## Crystals of space group P3m1 that contain tellurium: net spin moment per atom and lattice parameter a

We calculate the net spin moment per atom and lattice parameter a of 7 crystals of space group P3m1 that contain tellurium with rev-vdW-DF2, running VASP, and collect the results in this table. The calculations do not produce the mean atomic mass. We compute it from the formula.

| crystal | net moment per atom (μB) | mean atomic mass (u) | a (Å) |
|---|---|---|---|
| VWTe3Se | 0.13 | 116.1 | 3.496 |
| VMoTe2Se2 | 0.13 | 93.3 | 3.435 |
| VWTeSe3 | 0.14 | 99.9 | 3.371 |
| NbReTe4 | 0.14 | 131.6 | 3.655 |
| HfReTe4 | 0.16 | 145.8 | 3.816 |
| V2TeS3 | 0.25 | 54.3 | 3.264 |
| V4Te7Se | 0.29 | 98.0 | 3.556 |

A higher mean atomic mass generally goes with a larger lattice parameter a in this table. VWTe3Se breaks the pattern relative to V4Te7Se. Its mean atomic mass is higher (116.1 u against 98.0 u), while its lattice parameter a is smaller (3.496 Å against 3.556 Å). V2TeS3 shows the smallest lattice parameter a (3.264 Å), while HfReTe4 shows the largest (3.816 Å).